**Results for crystals that contain selenium: density, volume per atom and formation energy**

This table gives the density, volume per atom and formation energy for 16 crystals that contain selenium. The values come from calculations with r2SCAN, done in the unnamed code.

| crystal | structure | density (g/cm³) | volume per atom (Å³) | formation energy (eV/atom) |
|---|---|---|---|---|
| Sn5PbSe6 | C2/m | 6.40 | 27.57 | −0.453 |
| Li2In4Bi2Se3S | C2 | 5.47 | 29.37 | −0.666 |
| InAgSe2 | I-42d | 5.63 | 28.08 | −0.536 |
| TaCu3Se2S2 | Cmm2 | 5.68 | 21.70 | −0.673 |
| Cd3Se2S | Immm | 6.61 | 22.07 | −0.683 |
| MgWSe4 | P2/c | 6.11 | 23.72 | −0.537 |
| CdHgSeS | Pmm2 | 6.42 | 27.40 | −0.509 |
| Mg2Cd2HgTe2Se3 | P1 | 5.25 | 30.53 | −0.817 |
| AlCuSe2 | I-42d | 4.77 | 21.61 | −0.755 |
| GaAuTeSe | I2_12_12_1 | 7.18 | 27.35 | −0.308 |
| MgGa2Te3Se | P1 | 4.80 | 30.89 | −0.675 |
| MgInAgSe3 | Cm | 4.87 | 27.50 | −0.829 |
| ZnPb2TeSe2 | Immm | 7.76 | 27.28 | −0.481 |
| Cr2FeSe4 | spinel | 5.45 | 20.69 | −0.702 |
| SrLi2Ta2Se7 | I4/mmm | 6.03 | 23.33 | −1.061 |
| ZnGaAgSe3 | Cm | 5.49 | 24.17 | −0.623 |

Crystals with a higher density mostly have a higher formation energy as well. There are exceptions. Cd3Se2S and InAgSe2 go against this tendency. The density of Cd3Se2S is higher, 6.61 g/cm³ against 5.63 g/cm³. Yet its formation energy is lower, −0.683 eV/atom against −0.536 eV/atom. If only the 4 crystals that contain magnesium are counted, the mean density is 5.26 g/cm³. The other crystals give a mean of 6.07 g/cm³. Some of these crystals exist only on paper. Calculations like these do not show whether they can be made.